The table holds calculated effective hole mass, effective electron mass and band gap for 8 crystals of three elements. All runs used PBE in FLEUR MaX-R8.1. The geometries come from an earlier relaxation with PBE+D3(BJ). With PBE, band gaps are usually underestimated relative to measurement.

| crystal | structure | hole mass (mₑ) | electron mass (mₑ) | band gap (eV) |
|---|---|---|---|---|
| YIO | P4/nmm | 0.6 | 1.6 | 3.42 |
| LaIO | P4/nmm | 0.7 | 0.8 | 3.17 |
| MoTeSe | R3m | 1.1 | 0.5 | 0.57 |
| HfPtS4 | P2/m | 0.6 | 0.4 | 0.67 |
| BiIO | P4/nmm | 0.6 | 0.3 | 1.61 |
| GaInS2 | P-6m2 | 0.3 | 0.2 | 0.99 |
| In2SeS | P-3m1 | 0.2 | 0.1 | 0.56 |
| Ga4TeSe3 | P3m1 | 0.1 | 0.1 | 0.45 |

As a rule, the effective electron mass is larger where the effective hole mass is larger, with some exceptions. Compare MoTeSe with YIO: MoTeSe has the larger effective hole mass (1.1 mₑ versus 0.6 mₑ), but an effective electron mass (0.5 mₑ) that is smaller than that of YIO (1.6 mₑ). MoTeSe has the largest effective hole mass here (1.1 mₑ), while Ga4TeSe3 has the smallest (0.1 mₑ).